### Computed formation energy, band gap and volume per atom for a set of crystals that contain fluorine

The table below lists the formation energy, band gap and volume per atom of 12 crystals that contain fluorine, calculated with LDA in CP2K.

| crystal | structure | formation energy (eV/atom) | band gap (eV) | volume per atom (Å³) |
|---|---|---|---|---|
| CaF2 | rutile | -4.07 | 6.67 | 15.24 |
| BiF3 | P6_3/mmc | -2.48 | 5.08 | 12.60 |
| Cs2CdPbF6 | Fm-3m | -2.61 | 3.35 | 18.92 |
| Sc4N3F3 | C2 | -2.83 | 1.76 | 12.22 |
| Zn3Br4F2 | I4/mmm | -1.43 | 1.68 | 23.02 |
| Cd3Br4F2 | I4/mmm | -1.32 | 1.60 | 28.94 |
| HgF | I4/mmm | -1.28 | 1.00 | 17.12 |
| AgF2 | Pbca | -1.21 | 0.00 | 13.01 |
| CuSbBr2F2 | P4mm | -1.27 | 0.00 | 18.74 |
| Sb2AsPF | C2/m | -0.45 | 0.00 | 21.20 |
| Hg3NF3 | Pm-3m | -0.68 | 0.00 | 15.21 |
| Sn2INF4 | Pmmm | -1.04 | 0.00 | 22.04 |

For most pairs of crystals in the table, the one with the larger band gap has the lower formation energy. An exception is BiF3. Its band gap (5.08 eV) is larger than that of Sc4N3F3 (1.76 eV), yet its formation energy, -2.48 eV/atom, is higher than the -2.83 eV/atom of Sc4N3F3. Calculations of this type leave open whether all of these crystals can be made. Several of them exist only on paper.